Results for crystals that contain selenium: mean nearest-neighbour distance, formation energy and density

Calculations with PET-MAD-S 1.6 in UPET give the mean nearest-neighbour distance, formation energy and density listed below for 13 crystals that contain selenium. The mean atomic masses are obtained from the formulas, not from the calculations.

<table>
<tr><th>crystal</th><th>structure</th><th>mean nearest-neighbour distance (Å)</th><th>formation energy (eV/atom)</th><th>mean atomic mass (u)</th><th>density (g/cm³)</th></tr>
<tr><td>Li2AlInSe4</td><td>I-4</td><td>2.4626</td><td>-1.16</td><td>58.9</td><td>3.95</td></tr>
<tr><td>Al4Cd2Se5S3</td><td>Cm</td><td>2.4987</td><td>-1.01</td><td>58.8</td><td>4.54</td></tr>
<tr><td>Sn4SeS3</td><td>Pm-3m</td><td>2.9408</td><td>-0.41</td><td>81.2</td><td>5.30</td></tr>
<tr><td>Ge8Sn4Te8Se3S</td><td>P3m1</td><td>2.8020</td><td>-0.16</td><td>97.7</td><td>5.78</td></tr>
<tr><td>Ge4Sn4Te7Se</td><td>Cm</td><td>2.8400</td><td>-0.16</td><td>108.6</td><td>5.92</td></tr>
<tr><td>CdPb2Te2Se</td><td>P3m1</td><td>2.9078</td><td>-0.44</td><td>143.5</td><td>5.92</td></tr>
<tr><td>LuScTa2Se8</td><td>Cm</td><td>2.5061</td><td>-1.08</td><td>101.1</td><td>6.18</td></tr>
<tr><td>MgPbTeSe</td><td>R3m</td><td>2.9398</td><td>-0.87</td><td>109.5</td><td>6.55</td></tr>
<tr><td>HgPbSe2</td><td>P3m1</td><td>2.7496</td><td>-0.34</td><td>141.4</td><td>6.78</td></tr>
<tr><td>Cd2TeSe</td><td>R-3m</td><td>2.9149</td><td>-0.52</td><td>107.8</td><td>7.01</td></tr>
<tr><td>BePb4Se4S</td><td>I4mm</td><td>2.5856</td><td>-0.54</td><td>118.6</td><td>7.09</td></tr>
<tr><td>Cd2SnPb2Se5</td><td>R3m</td><td>2.9344</td><td>-0.62</td><td>115.3</td><td>7.26</td></tr>
<tr><td>Pb10Te3Se3S4</td><td>Amm2</td><td>2.9852</td><td>-0.61</td><td>141.0</td><td>7.74</td></tr>
</table>

The density broadly follows the mean atomic mass: where the mean atomic mass is higher, the density is mostly higher too. An exception is found in CdPb2Te2Se and Cd2TeSe: although the mean atomic mass of CdPb2Te2Se is higher (143.5 u against 107.8 u), its density is lower than that of Cd2TeSe (5.92 g/cm³ against 7.01 g/cm³). CdPb2Te2Se is less dense than Cd2TeSe despite its heavier atoms. Since density is the mean atomic mass over the volume per atom, this follows from the larger volume per atom of CdPb2Te2Se, 40.22 Å³ against 25.53 Å³. Similarly, HgPbSe2 and Cd2SnPb2Se5 do not conform. The mean atomic mass of HgPbSe2, 141.4 u, is higher than the 115.3 u of Cd2SnPb2Se5. Even so, the density of HgPbSe2 (6.78 g/cm³) is lower than that of Cd2SnPb2Se5 (7.26 g/cm³). Although its atoms are heavier, HgPbSe2 is the less dense of the two. The reason is that they take up more room, with a volume per atom of 34.62 Å³ against 26.35 Å³ for Cd2SnPb2Se5. For CdPb2Te2Se and Pb10Te3Se3S4, the mean atomic mass is nearly equal (143.5 u and 141.0 u), while the density differs markedly (5.92 g/cm³ and 7.74 g/cm³). The density ranges from 3.95 g/cm³ for Li2AlInSe4 to 7.74 g/cm³ for Pb10Te3Se3S4. For the 6 crystals that contain lead, the density averages 6.89 g/cm³. The other crystals average 5.53 g/cm³.